The table lists the defect formation energy and maximum shift of a host atom of 14 point defects in crystals that contain arsenic, calculated with LDA in CP2K 2026.2.

```json
[
  {"crystal": "AsP", "crystal structure": "–", "defect": "As-on-P antisite (site 3 of 3), sheet, cell of 36 atoms", "defect formation energy (eV)": -0.3, "max. shift of a host atom (Å)": 0.11},
  {"crystal": "Al4As3P", "crystal structure": "R3m", "defect": "P-on-As antisite (site 1 of 3), cell of 32 atoms", "defect formation energy (eV)": -0.3, "max. shift of a host atom (Å)": 0.07},
  {"crystal": "Ga2AsP", "crystal structure": "P-4m2", "defect": "P-on-As antisite, cell of 32 atoms", "defect formation energy (eV)": -0.2, "max. shift of a host atom (Å)": 0.06},
  {"crystal": "GaIn4AsP4", "crystal structure": "R3m", "defect": "As-on-P antisite (site 3 of 4), cell of 30 atoms", "defect formation energy (eV)": -0.1, "max. shift of a host atom (Å)": 0.07},
  {"crystal": "Al2Ga3Sb4As", "crystal structure": "Imm2", "defect": "Ga-on-Al antisite (next to 2 As and 2 Sb), cell of 50 atoms", "defect formation energy (eV)": 0.2, "max. shift of a host atom (Å)": 0.01},
  {"crystal": "Ga2SbAs", "crystal structure": "P-4m2", "defect": "Sb-on-As antisite, cell of 32 atoms", "defect formation energy (eV)": 0.3, "max. shift of a host atom (Å)": 0.13},
  {"crystal": "AlGa2BAs4", "crystal structure": "P3m1", "defect": "B-on-Ga antisite (site 1 of 2), cell of 32 atoms", "defect formation energy (eV)": 1.2, "max. shift of a host atom (Å)": 0.29},
  {"crystal": "Al8Sb3As2P3", "crystal structure": "P3m1", "defect": "Sb-on-Al antisite (next to 1 As and 3 Sb), cell of 48 atoms", "defect formation energy (eV)": 2.0, "max. shift of a host atom (Å)": 0.84},
  {"crystal": "CuAsS", "crystal structure": "Pnma", "defect": "As interstitial, cell of 25 atoms", "defect formation energy (eV)": 2.3, "max. shift of a host atom (Å)": 1.62},
  {"crystal": "NiAs", "crystal structure": "NiAs type", "defect": "As-on-Ni antisite, cell of 32 atoms", "defect formation energy (eV)": 2.8, "max. shift of a host atom (Å)": 0.14},
  {"crystal": "GaAs", "crystal structure": "zinc blende", "defect": "As-on-Ga antisite, cell of 32 atoms", "defect formation energy (eV)": 2.8, "max. shift of a host atom (Å)": 0.13},
  {"crystal": "Sc2ZrAs2Se2", "crystal structure": "Pmmm", "defect": "Se vacancy (next to 2 Sc and 2 Zr), cell of 27 atoms", "defect formation energy (eV)": 2.9, "max. shift of a host atom (Å)": 0.16},
  {"crystal": "AlInAs2", "crystal structure": "P-4m2", "defect": "As vacancy, +2% biaxial strain in the (001) plane, cell of 31 atoms", "defect formation energy (eV)": 3.3, "max. shift of a host atom (Å)": 0.54},
  {"crystal": "Al2AsP", "crystal structure": "P-4m2", "defect": "Al-on-As antisite, cell of 32 atoms", "defect formation energy (eV)": 4.0, "max. shift of a host atom (Å)": 0.17}
]
```

A mean defect formation energy of 0.7 eV is found for the 6 crystals that contain gallium, while the other crystals average 2.1 eV. There is a tendency for the defect formation energy to be higher where the maximum shift of a host atom is larger. A departure from this pattern appears for the Sb-on-Al antisite in Al8Sb3As2P3 and the Se vacancy in Sc2ZrAs2Se2. The maximum shift of a host atom is larger for the Sb-on-Al antisite in Al8Sb3As2P3 (0.84 Å) than for the Se vacancy in Sc2ZrAs2Se2 (0.16 Å), yet the defect formation energy is lower for the Sb-on-Al antisite in Al8Sb3As2P3 (2.0 eV) than for the Se vacancy in Sc2ZrAs2Se2 (2.9 eV).